Titanium vacancies and their defect formation energy and density of states near the Fermi level

Let's start with the table. It has 9 titanium vacancies, and the defect formation energy and density of states near the Fermi level for each come from calculations with PBEsol in VASP 6.6.1.

```
crystal,crystal structure,defect,defect formation energy (eV),DOS within 0.4 eV of the Fermi level (states/eV per atom)
ZrTiN2,C2/m,"Ti vacancy (site 1 of 2), cell of 23 atoms",2.98,0.336
TiTaAl6,Cmmm,"Ti vacancy, cell of 31 atoms",2.31,0.300
Sc2TiAgN4,P-6m2,"Ti vacancy, cell of 31 atoms",7.52,0.311
TiAl2Cu,P4/mmm,"Ti vacancy, cell of 31 atoms",1.95,0.484
Ti2Ni,antifluorite,"Ti vacancy, cell of 23 atoms",1.44,1.540
HfTi3C2N2,P4/mmm,"Ti vacancy (next to 2 C and 4 N), cell of 31 atoms",5.35,0.252
Ti2SiGe,P2_1/m,"Ti vacancy (site 2 of 4), cell of 31 atoms",3.23,0.512
TiNbC2,R-3m,"Ti vacancy, cell of 27 atoms",7.04,0.275
TiCdNi,P-62m,"Ti vacancy, cell of 26 atoms",2.00,0.987
```

If you sort by density of states near the Fermi level, the defect formation energy mostly goes down, so a higher density of states near the Fermi level tends to come with a lower defect formation energy. Not every crystal fits, though. The Ti vacancy in Sc2TiAgN4 has a density of states near the Fermi level of 0.311 states/eV per atom against 0.252 states/eV per atom for the Ti vacancy in HfTi3C2N2, but its defect formation energy, at 7.52 eV, is higher than the 5.35 eV of the Ti vacancy in HfTi3C2N2. Another case of the same kind is the Ti vacancy in Ti2SiGe next to the Ti vacancy in TiTaAl6. Here the Ti vacancy in Ti2SiGe sits at 0.512 states/eV per atom in density of states near the Fermi level and the Ti vacancy in TiTaAl6 at 0.300 states/eV per atom, so the Ti vacancy in Ti2SiGe is the one whose density of states near the Fermi level is higher. Even so, the Ti vacancy in Ti2SiGe has a defect formation energy of 3.23 eV, which is higher than the 2.31 eV of the Ti vacancy in TiTaAl6.